Comparing minimum direct gaps among crystals that contain barium

For 11 crystals that contain barium, the minimum direct gaps were computed with HSE06. The program used was VASP. The table summarises the results. All structures had been relaxed beforehand, using r2SCAN. We should point out that the mean atomic mass is simply obtained from the formula and was not calculated.

```
crystal                     minimum direct gap (eV)  mean atomic mass (u)
BaZn2AsP (P4mm)                               0.714                 74.80
BaBe2P2 (I4/mmm)                              0.974                 43.46
BaZrSe3 (cubic perovskite)                    1.162                 93.09
BaTiAl2O6 (P4/mmm)                            1.726                 33.52
BaMg2AsP (P4mm)                               1.937                 58.37
BaSrTi2O6 (P4mm)                              3.677                 41.67
BaCaTi2O6 (Amm2)                              3.841                 36.91
Ba2TiSnO6 (Amm2)                              4.094                 53.72
Ba2LaTaO6 (Fm-3m)                             4.960                 69.05
Ba2LaTaO6 (C2/m)                              5.184                 69.05
Ba4Ta2O9 (P6_3/m)                             5.616                 70.35
```

For the crystals listed, mean atomic mass and minimum direct gap appear to be unrelated. The minimum direct gap ranges from 0.714 eV for BaZn2AsP to 5.616 eV for Ba4Ta2O9.